The following table collects calculated net spin moment per atom and work function for 9 films with (100) faces that contain cobalt. We obtain them with PBEsol in GPAW.

| crystal | crystal structure | film | net moment per atom (μB) | work function (eV) |
|---|---|---|---|---|
| FeCo(100) | Cmmm | 4.2 Å | 2.30 | 4.08 |
| Fe3CoRu(100) | – | 11 Å, Ru at the surface | 1.86 | 4.79 |
| FeCoNi(100) | I4mm | 4.9 Å | 1.71 | 4.57 |
| Co6Pd(100) | C2/m | 11.8 Å | 1.53 | 4.45 |
| Co3Pd2Ir(100) | – | 8 Å, Ir at the surface | 1.24 | 4.76 |
| CoAgIr(100) | Imm2 | 4.0 Å | 0.88 | 4.38 |
| CoNi4(100) | C2/m | 7.1 Å | 0.87 | 4.88 |
| CoCu(100) | C2/m | 12.1 Å | 0.79 | 4.98 |
| CoNi2Cu2Ru(100) | – | 12 Å, Ru at the surface | 0.55 | 5.47 |

- When we move to crystals whose net spin moment per atom is larger, the work function mostly becomes smaller.
- Fe3CoRu(100) runs against this tendency: its net spin moment per atom is larger than that of CoAgIr(100) (1.86 μB against 0.88 μB), yet its work function is larger (4.79 eV against 4.38 eV).
- The smallest work function belongs to FeCo(100) (4.08 eV), the largest work function to CoNi2Cu2Ru(100) (5.47 eV).
- Splitting the table, we find a mean work function of 4.97 eV for the 3 crystals that contain nickel and of 4.57 eV for all others.